The table below lists the substitution energy, change in volume per atom and distance to the site's neighbours of 15 point defects in crystals that contain nitrogen, calculated with PET-OMat-S+D3(BJ) in UPET.

```
crystal    crystal structure                                                                defect  substitution energy (eV)  change in volume (%)  mean distance to neighbours (Å)
Ge3N4                 P6_3/m                                            Si-doped, cell of 28 atoms                    -2.431                  -1.5                             1.75
AlGaInN3                Imm2                                            Si-doped, cell of 30 atoms                    -2.315                  -3.6                             1.80
Si3Ge3N8                 P-6                                            Al-doped, cell of 28 atoms                    -1.458                   0.2                             1.84
SiGe5N8                   Pm                                            Al-doped, cell of 28 atoms                    -1.448                   0.2                             1.84
YAl2N3                 P-3m1                                            Zr-doped, cell of 24 atoms                    -1.079                   3.7                             2.20
NbZn2BiN4                 Pm  Sn-doped, −0.75% biaxial strain in the (010) plane, cell of 32 atoms                    -0.949                  -1.0                             2.19
ZrWN2                    P-6                                            Hf-doped, cell of 36 atoms                     0.163                  -0.1                             2.09
GaIn2N3                 P3m1                                            Sn-doped, cell of 36 atoms                     0.992                   1.6                             2.14
Ti2BrN2Cl                R3m                                            Te-doped, cell of 24 atoms                     2.798                   2.9                             3.00
CaLi3MnN3                R-3                                            Cu-doped, cell of 32 atoms                     3.565                   0.0                             2.19
GaAlN2                    Cm                                             C-doped, cell of 24 atoms                     3.888                   1.2                             1.94
MgSiN2                Pna2_1                                            Ag-doped, cell of 32 atoms                     4.557                   1.6                             2.26
Sc3AlN4                 R-3m                                            Hg-doped, cell of 32 atoms                     6.915                   3.6                             2.30
Al3GaB2N6                 Cm                                            Pb-doped, cell of 36 atoms                     6.944                   3.4                             2.11
YSc3InN5                I4mm                                            Ge-doped, cell of 50 atoms                     7.255                   3.1                             2.53
```

Crystals with a higher substitution energy tend to have a larger distance to the site's neighbours as well, though the trend is not strict. Among the crystals that break the pattern are C-doped GaAlN2 and Zr-doped YAl2N3, where a higher substitution energy for C-doped GaAlN2 (3.888 eV against -1.079 eV) goes with a smaller distance to the site's neighbours (1.94 Å against 2.20 Å). The 3 crystals that contain germanium have a mean substitution energy of -1.779 eV, while the remaining ones average 2.728 eV.